The table below collects the density, band gap and mean nearest-neighbour distance of 13 crystals that contain sulfur, all of which were calculated at the LDA level with GPAW.

```
crystal,structure,density (g/cm³),band gap (eV),mean nearest-neighbour distance (Å)
LiGaSeS,I2_12_12_1,3.76,2.53,2.34
NiS,NiAs type,6.08,0.00,2.32
TiS,NiAs type,4.75,0.00,2.43
Co4NiPdS8,F-43m,5.53,0.00,2.18
SnPbSeS,P4/mmm,7.18,0.00,2.93
WS2,Pa-3,8.41,0.00,2.39
CaS,rock salt,2.77,2.01,2.79
RuS2,Pa-3,6.44,0.42,2.23
Hg2SeS,R3m,8.08,0.00,2.55
NaLuS2,R-3m,5.36,1.90,2.69
MgCdS2,P3m1,3.65,1.86,2.44
FeS2,Pa-3,5.39,0.21,2.18
BeS,wurtzite,2.45,3.32,2.08
```

In most of these crystals a larger band gap is matched by a lower density, although this holds as a tendency rather than a rule. One departure from the trend concerns RuS2 and TiS. Although the band gap of RuS2 is larger, at 0.42 eV compared with 0.00 eV, its density is higher, 6.44 g/cm³ against 4.75 g/cm³.